Density and mean nearest-neighbour distance for a set of crystals that contain palladium

Below are calculated values of the density and mean nearest-neighbour distance for 10 crystals that contain palladium. The method is MEAM, and the program is LAMMPS. Unlike the other columns, the mean atomic mass comes from the formula alone.

```
crystal  structure  density (g/cm³)  mean nearest-neighbour distance (Å)  mean atomic mass (u)
Ni6Pd         Immm            9.395                                 2.48                    66
Co6Pd         C2/m            9.279                                 2.49                    66
Co5Pd        P-6m2            9.405                                 2.50                    67
Co3Pd         R-3m            9.684                                 2.52                    71
NiPd        P4/nmm           10.578                                 2.56                    83
CoPd     CsCl type           10.365                                 2.58                    83
CoPd          C2/m           10.616                                 2.58                    83
CoPd            Pm           10.500                                 2.60                    83
CoPd     NiAs type           10.432                                 2.62                    83
Ti2Pd3        Cmcm            9.010                                 2.68                    83
```

The mean atomic mass and the mean nearest-neighbour distance tend to rise together. Where the mean atomic mass is higher, the mean nearest-neighbour distance is mostly larger too. Of all crystals in the table, Ti2Pd3 has the largest mean nearest-neighbour distance, at 2.68 Å. The smallest mean nearest-neighbour distance belongs to Ni6Pd, at 2.48 Å.